# Crystals of space group Fm-3m that contain bromine: density and lattice parameter a

The following table gathers 7 crystals of space group Fm-3m that contain bromine. For each of them, the density and lattice parameter a were obtained by calculation with PBEsol in VASP. These calculations do not tell us whether every crystal listed can be made. Some of them have so far existed only on paper.

| crystal | density (g/cm³) | a (Å) |
|---|---|---|
| SrHfBr6 | 3.56 | 11.1652 |
| Cs2RbAlBr6 | 3.90 | 11.3475 |
| HgPbBr6 | 4.43 | 10.9972 |
| Cs2SnBr6 | 4.54 | 10.8159 |
| Cs2AgSbBr6 | 4.76 | 11.0841 |
| Cs2InAgBr6 | 4.95 | 10.9108 |
| Cs2AgBiBr6 | 5.04 | 11.1871 |

The lattice parameter a spans a range from 10.8159 Å for Cs2SnBr6 up to 11.3475 Å for Cs2RbAlBr6. For the crystals at hand, the lattice parameter a does not follow the density in any recognisable way.